Crystals of space group Cc: effective hole mass and band gap

This section reports effective hole mass and band gap of 6 crystals of space group Cc, computed with LAK in VASP 6.6.1. The input structures were relaxed with PBEsol prior to this work. The mean atomic mass requires no calculation beyond the formula of each crystal.

```
crystal   hole mass (mₑ)  band gap (eV)  mean atomic mass (u)
Al2InN3             0.89           2.90                 35.13
Al2GaAs3            0.25           2.12                 58.08
LiAgCS3             1.09           1.33                 37.17
BaPCl               1.24           1.17                 67.92
LiAgSe3C            0.88           1.11                 60.62
GaIn2As3            0.12           0.80                 87.35
```

The largest band gap in the table belongs to Al2InN3 (2.90 eV), the smallest to GaIn2As3 (0.80 eV). In general, the mean atomic mass is lower where the band gap is larger. The relation is a tendency, not a rule. A counterexample is Al2GaAs3 against LiAgCS3: its band gap is larger (2.12 eV against 1.33 eV), but its mean atomic mass of 58.08 u is higher than the 37.17 u of LiAgCS3.